## Point defects in crystals that contain sulfur compared by distance to the site's neighbours, maximum gap near the Fermi level, change in volume per atom and maximum atomic spin moment

The distance to the site's neighbours, maximum gap near the Fermi level, change in volume per atom and maximum atomic spin moment shown here were calculated for 6 point defects in crystals that contain sulfur with the unnamed plane-wave code at the rVV10 level.

```json
[
  {"crystal": "HfS2", "crystal structure": "CdI2 type", "defect": "Mn-doped, cell of 27 atoms", "mean distance to neighbours (Å)": 2.42, "max. gap near the Fermi level (eV)": 0.641, "change in volume (%)": -1.819, "max. spin moment of an atom (μB)": 2.88},
  {"crystal": "SnS2", "crystal structure": "P6_3mc", "defect": "Mn-doped, cell of 54 atoms", "mean distance to neighbours (Å)": 2.42, "max. gap near the Fermi level (eV)": 0.502, "change in volume (%)": -1.127, "max. spin moment of an atom (μB)": 2.88},
  {"crystal": "Sb2S3", "crystal structure": "Pnma", "defect": "W-doped, cell of 40 atoms", "mean distance to neighbours (Å)": 2.46, "max. gap near the Fermi level (eV)": 0.683, "change in volume (%)": -0.771, "max. spin moment of an atom (μB)": 1.42},
  {"crystal": "ZrS2", "crystal structure": "CdI2 type", "defect": "Ge-doped, cell of 27 atoms", "mean distance to neighbours (Å)": 2.87, "max. gap near the Fermi level (eV)": 0.537, "change in volume (%)": -0.347, "max. spin moment of an atom (μB)": 0.63},
  {"crystal": "Bi2S2O", "crystal structure": "P4/nmm", "defect": "5% P", "mean distance to neighbours (Å)": 2.60, "max. gap near the Fermi level (eV)": 0.478, "change in volume (%)": 0.340, "max. spin moment of an atom (μB)": 0.46},
  {"crystal": "SiS2", "crystal structure": "P2_1/c", "defect": "25% In", "mean distance to neighbours (Å)": 2.52, "max. gap near the Fermi level (eV)": 2.298, "change in volume (%)": 3.660, "max. spin moment of an atom (μB)": 0.20}
]
```

SiS2 with 25% In has the largest change in volume per atom in the table (3.660 %), and Mn-doped HfS2 has the smallest change in volume per atom (-1.819 %). For most crystals, the larger the change in volume per atom, the smaller the maximum atomic spin moment.